**Maximum atomic spin moment and mean nearest-neighbour distance of single layers**

What we had here were 7 single layers, and for each of them we calculated the maximum atomic spin moment and mean nearest-neighbour distance with PBEsol, using GPAW.

| crystal | max. spin moment of an atom (μB) | mean nearest-neighbour distance (Å) |
|---|---|---|
| VO2 | 0.53 | 1.935 |
| NiRuF6 | 1.71 | 1.939 |
| Mn2AsPS6 | 1.94 | 2.189 |
| NbCrS4 | 2.11 | 2.360 |
| CrAsSe4 | 2.23 | 2.471 |
| CrSbS4 | 2.41 | 2.395 |
| FeBiSbTe4 | 2.96 | 2.888 |

We saw maximum atomic spin moment follow mean nearest-neighbour distance in the main, so that a larger mean nearest-neighbour distance usually went with a larger maximum atomic spin moment. One exception was CrAsSe4 against CrSbS4. CrAsSe4 had the larger mean nearest-neighbour distance (2.471 Å against 2.395 Å), yet its maximum atomic spin moment was smaller, 2.23 μB against 2.41 μB. The largest mean nearest-neighbour distance in the table belonged to FeBiSbTe4 (2.888 Å), and the smallest mean nearest-neighbour distance belonged to VO2 (1.935 Å). VO2 had a mean nearest-neighbour distance of 1.935 Å and NiRuF6 one of 1.939 Å, nearly equal, yet the maximum atomic spin moment of VO2 was 0.53 μB and that of NiRuF6 was 1.71 μB.